Sheets that contain bromine: ionisation energy and band gap

Below are 6 sheets that contain bromine with their ionisation energy and band gap. Each value was computed in PySCF 2.15.1 at the PBEsol level. Relaxation of the structures preceded these runs and used PBE.

```
crystal    ionisation energy (eV)  band gap (eV)
CdHgBr4                      7.15            2.3
PbBr2                        7.20            2.8
Pb3Br4Cl2                    7.25            2.8
ZnCdBr4                      7.26            3.3
PbBrCl                       7.30            2.8
Pb3BrCl5                     7.39            2.9
```

In most cases, where the band gap is larger, the ionisation energy is higher. The trend fails for ZnCdBr4 against PbBrCl. Band gap: 3.3 eV and 2.8 eV. Ionisation energy: 7.26 eV and 7.30 eV. The ionisation energy of ZnCdBr4 is lower despite the larger band gap.